Films that contain iridium: mean nearest-neighbour distance and surface energy

The mean nearest-neighbour distance and surface energy of 9 films that contain iridium were calculated with PET-OMat-S in UPET 0.3.1 and are listed below.

| crystal | crystal structure | film | mean nearest-neighbour distance (Å) | surface energy (J/m²) |
|---|---|---|---|---|
| LaIrSi3(100) | I4mm | 8.5 Å | 2.5348 | 1.20 |
| Al2CuIr(110) | Cmme | 6.5 Å | 2.5296 | 1.55 |
| Cu5Ir(100) | C2/m | 12.5 Å | 2.5581 | 1.62 |
| CeIr2Si2(100) | I4/mmm | 4.1 Å | 2.4481 | 1.68 |
| PdIr(10-11) | R-3m | 9.5 Å | 2.6762 | 1.84 |
| AlIr(110) | CsCl type | 6.3 Å | 2.5741 | 1.89 |
| CoIrSi2(100) | P2_1 | 9.1 Å | 2.3120 | 1.97 |
| Mn3Ir(0001) | P6_3/mmc | 4.0 Å | 2.4164 | 2.37 |
| IrRu(110) | P4/mmm | 7.6 Å | 2.6150 | 3.09 |

Sorting by surface energy gives no clear order in the mean nearest-neighbour distance. Surface energy: maximum 3.09 J/m² (IrRu(110)), minimum 1.20 J/m² (LaIrSi3(100)).